Here we collect calculated formation energy and band gap for 20 crystals of space group P6_3mc that contain selenium. The calculations used PBEsol and were run in VASP 6.6.1. Keep in mind that the mean atomic mass is taken from the formula and is not an outcome of the calculations. The band gaps here come from PBEsol, which usually gives smaller values than measurement.

```
crystal   mean atomic mass (u)  formation energy (eV/atom)  band gap (eV)
Hg2SeS                     128                       -0.18           0.00
HgCdSe2                    118                       -0.37           0.00
Cd4Te3Se                   114                       -0.41           0.57
Cd3Te2Se                   112                       -0.42           0.25
ZnPbSe2                    108                       -0.43           0.80
ZnHgSe2                    106                       -0.40           0.00
Cd4TeSe3                   102                       -0.50           0.50
MgPbSe2                     97                       -0.72           1.18
MgHgSe2                     96                       -0.69           0.22
CdSe                        96                       -0.56           0.48
Zn2CdSe3                    80                       -0.61           0.77
ZnSe                        72                       -0.66           1.26
MgZnSe2                     62                       -0.92           1.56
Zn2SeS                      60                       -0.73           1.45
Zn3SeS2                     57                       -0.75           1.56
LiFeSe2                     55                       -0.58           0.00
Sc2SeSO                     43                       -2.34           0.35
CuSeCN                      42                        0.29           1.82
Mg2SeS                      40                       -1.31           2.65
Li2SeS                      31                       -0.92           0.39
```

Crystals with a higher mean atomic mass mostly have a higher formation energy as well, though this is a tendency and not a strict rule. The trend does not hold for MgPbSe2 and CuSeCN. The mean atomic mass is 97 u for MgPbSe2 and 42 u for CuSeCN, while the formation energy is -0.72 eV/atom and 0.29 eV/atom respectively, so the formation energy of MgPbSe2 is lower. Of the crystals in the table, 6 contain sulfur. Their mean formation energy is -1.04 eV/atom, while the others average -0.50 eV/atom.